In what follows, 9 crystals that contain tellurium are compared by their maximum zone-centre phonon frequency without LO shift and transverse speed of sound, all calculated with PET-OMAD-S in UPET 0.3.1.

\begin{tabular}{lrr}
\hline
crystal & max. phonon at Γ, no LO shift (cm⁻¹) & transverse speed of sound (km/s) \\
\hline
BeTe (zinc blende) & 468 & 2.7 \\
ZnBeTeSe (R3m) & 514 & 2.5 \\
Zn5Te2Se3 (R3m) & 231 & 2.1 \\
In2TeC (R-3m) & 275 & 2.0 \\
ZnCd2TeSe2 (P3m1) & 214 & 1.7 \\
AlInTe2 (I4/mcm) & 325 & 1.7 \\
Cd2HgTe2Se (I-4m2) & 164 & 1.4 \\
CsLiTe (P4/nmm) & 303 & 1.3 \\
KNaHgTe2 (P-4m2) & 160 & 1.1 \\
\hline
\end{tabular}

Broadly, the transverse speed of sound and the maximum zone-centre phonon frequency without LO shift move in the same direction: the higher the one, the higher the other, with some exceptions. Against this tendency, Zn5Te2Se3 has a higher transverse speed of sound than AlInTe2 (2.1 km/s against 1.7 km/s) but a lower maximum zone-centre phonon frequency without LO shift (231 cm⁻¹ against 325 cm⁻¹). ZnCd2TeSe2 and CsLiTe likewise run against the tendency, since ZnCd2TeSe2 combines a higher transverse speed of sound (1.7 km/s versus 1.3 km/s for CsLiTe) with a maximum zone-centre phonon frequency without LO shift of 214 cm⁻¹, which is lower than the 303 cm⁻¹ found for CsLiTe. The transverse speed of sound ranges from 1.1 km/s for KNaHgTe2 to 2.7 km/s for BeTe.